# The change in volume per atom, density of states near the Fermi level, distance to the site's neighbours and substitution energy of point defects in crystals that contain silicon

Using r2SCAN in the unnamed code, we obtain the change in volume per atom, density of states near the Fermi level, distance to the site's neighbours and substitution energy of 12 point defects in crystals that contain silicon. The table below lists the results.

```json
[
  {"crystal": "Si6GeC5", "crystal structure": "Cm", "defect": "As-doped, cell of 36 atoms", "change in volume (%)": 4.342, "DOS within 0.4 eV of the Fermi level (states/eV per atom)": 0.135, "mean distance to neighbours (Å)": 1.9653, "substitution energy (eV)": 1.6},
  {"crystal": "Rh3Si2", "crystal structure": "P-3m1", "defect": "Co-doped, cell of 30 atoms", "change in volume (%)": -1.006, "DOS within 0.4 eV of the Fermi level (states/eV per atom)": 0.232, "mean distance to neighbours (Å)": 2.6178, "substitution energy (eV)": 1.1},
  {"crystal": "Si9GeC4", "crystal structure": "Cm", "defect": "As-doped, cell of 28 atoms", "change in volume (%)": 0.416, "DOS within 0.4 eV of the Fermi level (states/eV per atom)": 0.129, "mean distance to neighbours (Å)": 1.9970, "substitution energy (eV)": 0.8},
  {"crystal": "Hf3Si2", "crystal structure": "P4/mbm", "defect": "Ga-doped, cell of 30 atoms", "change in volume (%)": 0.381, "DOS within 0.4 eV of the Fermi level (states/eV per atom)": 0.629, "mean distance to neighbours (Å)": 2.7618, "substitution energy (eV)": 0.7},
  {"crystal": "Ti4Si5Ge3", "crystal structure": "C2", "defect": "Sb-doped, cell of 36 atoms", "change in volume (%)": 1.464, "DOS within 0.4 eV of the Fermi level (states/eV per atom)": 0.325, "mean distance to neighbours (Å)": 2.7857, "substitution energy (eV)": 0.7},
  {"crystal": "NbPt2Si3", "crystal structure": "Pmc2_1", "defect": "Hf-doped, cell of 24 atoms", "change in volume (%)": 1.193, "DOS within 0.4 eV of the Fermi level (states/eV per atom)": 0.312, "mean distance to neighbours (Å)": 2.7811, "substitution energy (eV)": 0.3},
  {"crystal": "TiSiGe", "crystal structure": "F222", "defect": "Ga-doped, cell of 36 atoms", "change in volume (%)": 0.628, "DOS within 0.4 eV of the Fermi level (states/eV per atom)": 0.366, "mean distance to neighbours (Å)": 2.7528, "substitution energy (eV)": 0.2},
  {"crystal": "Si2GeSnC2", "crystal structure": "P3m1", "defect": "Al-doped, cell of 36 atoms", "change in volume (%)": -0.095, "DOS within 0.4 eV of the Fermi level (states/eV per atom)": 0.092, "mean distance to neighbours (Å)": 1.9676, "substitution energy (eV)": 0.0},
  {"crystal": "TaW2Si6", "crystal structure": "C2/m", "defect": "V-doped, cell of 45 atoms", "change in volume (%)": -0.849, "DOS within 0.4 eV of the Fermi level (states/eV per atom)": 0.222, "mean distance to neighbours (Å)": 2.5947, "substitution energy (eV)": 0.0},
  {"crystal": "Si5C", "crystal structure": "I-4m2", "defect": "P-doped, cell of 54 atoms", "change in volume (%)": -0.433, "DOS within 0.4 eV of the Fermi level (states/eV per atom)": 0.108, "mean distance to neighbours (Å)": 2.2753, "substitution energy (eV)": -0.3},
  {"crystal": "Ni2Si3", "crystal structure": "P6_3/mmc", "defect": "Pt-doped, cell of 30 atoms", "change in volume (%)": 2.041, "DOS within 0.4 eV of the Fermi level (states/eV per atom)": 0.262, "mean distance to neighbours (Å)": 2.4794, "substitution energy (eV)": -0.3},
  {"crystal": "Si4Ge3Sn4C5", "crystal structure": "Pm", "defect": "B-doped, cell of 32 atoms", "change in volume (%)": 0.488, "DOS within 0.4 eV of the Fermi level (states/eV per atom)": 0.085, "mean distance to neighbours (Å)": 2.1523, "substitution energy (eV)": -1.0}
]
```

The density of states near the Fermi level ranges from 0.085 states/eV per atom for B-doped Si4Ge3Sn4C5 to 0.629 states/eV per atom for Ga-doped Hf3Si2. The table shows a general tendency for the density of states near the Fermi level to increase along with the distance to the site's neighbours, although not in every case. An exception is B-doped Si4Ge3Sn4C5: its distance to the site's neighbours of 2.1523 Å is larger than that of As-doped Si6GeC5 (1.9653 Å), while its density of states near the Fermi level of 0.085 states/eV per atom is lower than that of As-doped Si6GeC5 (0.135 states/eV per atom). Only neutral defects appear, and the reference for exchanged atoms is the pure elements.